The table lists the distance to the site's neighbours and change in volume per atom of 10 point defects in crystals that contain oxygen, calculated with MACE-MPA-0 in MACE.

```
crystal,crystal structure,defect,mean distance to neighbours (Å),change in volume (%)
Cu3Sn4O12,Im-3,25% Ge,1.9512,-4.1
WO3,P6/mmm,11.1% Mn,1.9027,-1.8
ZnGeO3,R3c,"Cu-doped, cell of 40 atoms",2.0391,0.0
SrTiO3,I4/mcm,"Ir-doped, cell of 40 atoms",2.0054,0.6
Ba2CoH6O6,P2_1/c,"Cr-doped, cell of 60 atoms",2.0680,0.7
ZrO2,P2_1/c,6.25% Lu,2.2593,0.9
TiSiN2O,P2_1,25% Sc,2.0519,0.9
Cu2SeO,P-4m2,12.5% F,2.1983,0.9
Sr2RuSnO6,I4/m,"Pb-doped, cell of 40 atoms",2.2318,2.2
Al2SiO5,Pnnm,"Zn-doped, cell of 32 atoms",2.1067,2.4
```

A larger change in volume per atom usually goes with a larger distance to the site's neighbours in this set. Zn-doped Al2SiO5 and ZrO2 with 6.25% Lu go the other way. Zn-doped Al2SiO5 has the larger change in volume per atom, 2.4 % against 0.9 %, and still its distance to the site's neighbours is smaller, 2.1067 Å against 2.2593 Å.